## The minimum direct gap, electron affinity and ionisation energy of films that contain nitrogen from calculation

The table lists the minimum direct gap, electron affinity and ionisation energy of 8 films that contain nitrogen, calculated with HSE06 in VASP. Prior to these calculations, the structures were relaxed with r2SCAN.

| crystal | crystal structure | film | minimum direct gap (eV) | electron affinity (eV) | ionisation energy (eV) |
|---|---|---|---|---|---|
| ScAlN2(11-20) | R3m | 9.8 Å | 3.006 | 1.9 | 4.8 |
| Al2PN(11-20) | P3m1 | 8.7 Å | 1.966 | 3.5 | 5.5 |
| AlN(110) | zinc blende | 12.4 Å | 4.289 | 2.5 | 6.5 |
| AlGa3PN3(010) | Cm | 6.7 Å | 2.675 | 3.3 | 5.9 |
| Li5NCl2(11-20) | R-3m | 7.2 Å | 2.548 | 1.6 | 4.1 |
| YSc4N5(100) | I4/m | 10.8 Å | 1.679 | 2.7 | 4.0 |
| YScInN3(010) | Imm2 | 9.5 Å | 2.594 | 2.0 | 4.4 |
| YWN3(001) | C2/c | 5.8 Å | 2.760 | 3.2 | 5.9 |

Crystals with a higher ionisation energy mostly showed a larger minimum direct gap as well. One deviation concerned Al2PN(11-20) and YScInN3(010). Although Al2PN(11-20) had the higher ionisation energy, with 5.5 eV against 4.4 eV, its minimum direct gap (1.966 eV) was smaller than that of YScInN3(010) (2.594 eV).

A further exception was found for AlGa3PN3(010) and ScAlN2(11-20): AlGa3PN3(010) had the higher ionisation energy (5.9 eV against 4.8 eV), yet its minimum direct gap of 2.675 eV was smaller than the 3.006 eV of ScAlN2(11-20). For the 3 crystals that contain scandium, the mean ionisation energy came to 4.4 eV. For the remaining crystals it came to 5.6 eV.